**Table of gap between filled and empty levels and maximum atomic spin moment for point defects in crystals that contain nitrogen**

Values of gap between filled and empty levels and maximum atomic spin moment for 11 point defects in crystals that contain nitrogen are given below. They were computed with GPAW using HSE06@PBE. Crystal structures were relaxed with PBEsol before these calculations.

```
crystal    crystal structure                                                                        defect  gap between filled and empty levels (eV)  max. spin moment of an atom (μB)
Ca2BrN                  R-3m  Br interstitial, +2.25% biaxial strain in the (0001) plane, cell of 29 atoms                                      2.66                              0.25
NaNO3                   R-3c                                                                      4.17% Cl                                      2.62                              0.18
Na2LiN3O6               Imm2                                     O vacancy (site 1 of 2), cell of 23 atoms                                      2.61                              0.49
AlN              zinc blende                                              N interstitial, cell of 55 atoms                                      2.40                              0.24
CsCN                    Amm2                                             C-on-N antisite, cell of 36 atoms                                      2.38                              0.19
Si3N4                 P6_3/m                                                                       6.25% C                                      1.90                              0.22
YAl3N4                    Cm                                                                       6.25% C                                      1.61                              0.21
GaAlN2                  P3m1                    Ga-on-N antisite (next to 3 Al and 1 Ga), cell of 36 atoms                                      0.92                              0.42
Li4NCl                  C2/m         Pb-doped, −1.5% biaxial strain in the (10-10) plane, cell of 24 atoms                                      0.84                              0.12
Y2GaN3                  P3m1                                     Y vacancy (site 2 of 2), cell of 23 atoms                                      0.78                              0.25
Ga2InN3                I-4m2                                                  Ga vacancy, cell of 29 atoms                                      0.54                              0.24
```

There is no evident relation between maximum atomic spin moment and gap between filled and empty levels among these crystals. The largest value of maximum atomic spin moment belongs to the O vacancy in Na2LiN3O6 (0.49 μB), the smallest to Pb-doped Li4NCl (0.12 μB).